# Calculated change in volume per atom and distance to the site's neighbours for yttrium-doped crystals

This entry recorded the change in volume per atom and distance to the site's neighbours of 18 yttrium-doped crystals. All values were calculated at the MACE-MPA-0 level with MACE 0.3.16.

| crystal | crystal structure | defect | change in volume (%) | mean distance to neighbours (Å) |
|---|---|---|---|---|
| BaSi2 | P6/mmm | Y-doped, cell of 36 atoms | -2.3 | 3.31 |
| Ba5Ta4O15 | P-3m1 | Y-doped, cell of 24 atoms | -1.9 | 2.80 |
| SrHfP2 | R-3m | Y-doped, cell of 28 atoms | -1.7 | 2.90 |
| La4Bi3 | I-43d | Y-doped, cell of 28 atoms | -0.9 | 3.51 |
| SrSiO3 | cubic perovskite | Y-doped, cell of 40 atoms | -0.6 | 2.55 |
| ThSbTe | P4/nmm | Y-doped, cell of 24 atoms | -0.4 | 3.27 |
| Hf3Al2W3C4 | P3m1 | Y-doped, cell of 48 atoms | 0.7 | 2.38 |
| InSb | zinc blende | Y-doped, cell of 32 atoms | 1.1 | 2.95 |
| Zr3HfO8 | I-42m | Y-doped, cell of 48 atoms | 1.3 | 2.25 |
| ZrTaC2 | R-3m | Y-doped, cell of 28 atoms | 1.4 | 2.40 |
| NbN | WC type | Y-doped, cell of 36 atoms | 1.6 | 2.33 |
| HfC | rock salt | Y-doped, cell of 32 atoms | 1.7 | 2.41 |
| HfTaC2 | R-3m | Y-doped, cell of 28 atoms | 1.7 | 2.39 |
| ScTaO4 | P2/c | Y-doped, cell of 24 atoms | 2.6 | 2.26 |
| ScSbO4 | Cmmm | Y-doped, cell of 24 atoms | 3.2 | 2.23 |
| ZrHfO4 | P2_1/m | Y-doped, cell of 24 atoms | 3.5 | 2.32 |
| SrTiO3 | I4/mcm | Y-doped, cell of 40 atoms | 3.8 | 2.18 |
| WO3 | P4/nmm | Y-doped, cell of 32 atoms | 5.8 | 2.16 |

Crystals with a larger distance to the site's neighbours tended to have a smaller change in volume per atom. Compared with Y-doped Zr3HfO8, Y-doped HfC had a larger distance to the site's neighbours, 2.41 Å against 2.25 Å, but a larger change in volume per atom, 1.7 % against 1.3 %, contrary to the tendency. Another exception was found for Y-doped ThSbTe and Y-doped Ba5Ta4O15. Although Y-doped ThSbTe had the larger distance to the site's neighbours, at 3.27 Å compared with 2.80 Å for Y-doped Ba5Ta4O15, its change in volume per atom (-0.4 %) was larger than that of Y-doped Ba5Ta4O15 (-1.9 %). Averaged over the 8 crystals that contain oxygen, the distance to the site's neighbours was 2.34 Å, and over the rest 2.79 Å. No crystal in the table exceeded Y-doped La4Bi3 in distance to the site's neighbours, which came to 3.51 Å, and none fell below Y-doped WO3, at 2.16 Å.